**Band gap, electron affinity and ionisation energy of films with (10-10) faces that contain tellurium**

For 9 films with (10-10) faces that contain tellurium I computed band gap, electron affinity and ionisation energy at the PBEsol level in Quantum ESPRESSO. The table gives the values.

| crystal | crystal structure | film | band gap (eV) | electron affinity (eV) | ionisation energy (eV) |
|---|---|---|---|---|---|
| MgTe(10-10) | wurtzite | 15.8 Å | 2.4 | 3.46 | 5.873 |
| ZnTe(10-10) | – | 11 Å, Te at the surface | 1.7 | 3.48 | 5.158 |
| Zn4TeSe3(10-10) | – | 14 Å, Te at the surface | 1.0 | 3.87 | 4.859 |
| Zn3Te2Se(10-10) | – | 11 Å, Se at the surface | 1.5 | 3.91 | 5.425 |
| CdTe(10-10) | wurtzite | 7.9 Å | 1.4 | 3.92 | 5.291 |
| Pb6Te5Se(10-10) | P-3m1 | 7.8 Å | 0.5 | 4.15 | 4.673 |
| Cd3TeSe2(10-10) | – | 11 Å, Te at the surface | 0.7 | 4.35 | 5.065 |
| HgTe(10-10) | P3_121 | 6.5 Å | 0.4 | 4.44 | 4.839 |
| Cd4TeSe3(10-10) | – | 15 Å, Te at the surface | 0.6 | 4.51 | 5.081 |

The band gap and the ionisation energy tend to rise together: a larger band gap usually comes with a higher ionisation energy. This does not hold for Zn4TeSe3(10-10) and Cd4TeSe3(10-10). Although Zn4TeSe3(10-10) has the larger band gap (1.0 eV against 0.6 eV), its ionisation energy of 4.859 eV is lower than that of Cd4TeSe3(10-10), 5.081 eV.